Formation energy and band gap of crystals of space group Pm

Table 1 lists the formation energy and band gap of 10 crystals of space group Pm. I calculated all values with rVV10 in VASP.

```
crystal       formation energy (eV/atom)  band gap (eV)
ZrPtSb2Br2                         -0.64          0.000
Cd6Sn2Te3Se5                       -0.40          0.000
ZrMo3Te8                           -0.26          0.000
ZnSnTeSe                           -0.34          0.000
ZrPtP2Br2                          -0.63          0.000
HgSnTeSe                           -0.19          0.000
SnPbSeS                            -0.57          0.145
PtMo3Te5Se3                        -0.19          0.000
Ge6Sn2Te3Se5                       -0.23          0.552
Hg6Sn2Te3Se5                       -0.13          0.000
```

Of the crystals in the table, Hg6Sn2Te3Se5 has the highest formation energy, -0.13 eV/atom, and ZrPtSb2Br2 has the lowest, -0.64 eV/atom. The formation energies and band gaps in the table do not vary together in any evident manner. The mean formation energy is -0.25 eV/atom among the 7 crystals that contain tellurium and -0.61 eV/atom among those that do not.